Calculated volume per atom and minimum direct gap for crystals that contain phosphorus

Calculations with PBEsol in VASP were carried out for 16 crystals that contain phosphorus, and the resulting volume per atom and minimum direct gap are collected in the table. The mean atomic mass in the table is not a result of the calculations but follows directly from the formula.

```
crystal,structure,volume per atom (Å³),mean atomic mass (u),minimum direct gap (eV)
InB2PN2,Cm,14.987,32.6,0.85
Al2BAs2P,P3m1,19.011,40.9,0.60
AlPO4,C222_1,15.322,20.3,5.53
Al7As2P3N2,Imm2,17.503,32.8,0.31
TiCoP,half-Heusler,13.040,45.9,2.22
VPO5,P4/nmm,11.787,23.1,1.74
CsBe4P3,P4/mmm,16.556,32.7,0.75
Si3P4,P-43m,18.197,29.7,0.39
MgBe3Ge4P8,C2,18.408,36.9,0.99
Al7SbAs5P,R3m,23.407,51.2,0.70
Ca3PN,Pm-3m,20.369,33.0,0.69
Al5In2P7,R3m,21.787,41.5,1.83
AlGa4InP6,Cm,20.977,50.5,1.24
Au4PF,P-43m,21.898,139.6,0.40
ScPO4,I-4,21.668,23.3,5.33
Al6SbAs3P2,P31m,22.959,47.5,1.65
```

The largest volume per atom in the table is found for Al7SbAs5P (23.407 Å³), and the smallest volume per atom for VPO5 (11.787 Å³). Where a crystal has a higher mean atomic mass than another, its volume per atom is in most cases larger as well. An exception is found for TiCoP and ScPO4: TiCoP has the higher mean atomic mass of the two (45.9 u against 23.3 u), yet its volume per atom is smaller (13.040 Å³ against 21.668 Å³). Similar mean atomic mass does not mean similar volume per atom here: VPO5 and ScPO4 are at 23.1 u and 23.3 u in mean atomic mass, but at 11.787 Å³ and 21.668 Å³ in volume per atom.